For 9 films with (100) faces, the band gap, electron affinity and ionisation energy were calculated with WC using SIESTA 5.4.2, and the results are given below. These calculations were performed on structures that had already been relaxed at the r2SCAN level.

\begin{tabular}{lrrrrr}
\hline
crystal & crystal structure & film & band gap (eV) & electron affinity (eV) & ionisation energy (eV) \\
\hline
MgCd2S3(100) & Pmn2\_1 & 4.1 Å & 2.79 & 3.5 & 6.30 \\
Ga5As3P2(100) & Imm2 & 3.9 Å & 1.76 & 3.5 & 5.29 \\
Cd6TeS5(100) & C2 & 12.6 Å & 1.38 & 4.2 & 5.58 \\
Sr2GaSbO6(100) & I4/m & 8.3 Å & 1.09 & 4.7 & 5.79 \\
CsAuBr3(100) & I4/mmm & 11.5 Å & 0.80 & 5.4 & 6.19 \\
GaIn4As5(100) & I-4 & 19.0 Å & 0.71 & 3.8 & 4.49 \\
In3As2P(100) & Imm2 & 6.4 Å & 0.56 & 4.4 & 5.00 \\
AlIn2SbAs2(100) & Imm2 & 6.4 Å & 0.31 & 4.5 & 4.83 \\
Mg4ZnO5(100) & C2/m & 12.9 Å & 0.28 & 3.8 & 4.07 \\
\hline
\end{tabular}

In general, a higher ionisation energy goes with a larger band gap in this table, although the relation does not hold for every pair. Against this tendency, the band gap of CsAuBr3(100) (0.80 eV) is smaller than that of Ga5As3P2(100) (1.76 eV), even though the ionisation energy of CsAuBr3(100) (6.19 eV) is higher than that of Ga5As3P2(100) (5.29 eV). A mean band gap of 0.53 eV is obtained for the 3 crystals that contain indium, compared with 1.35 eV for the others.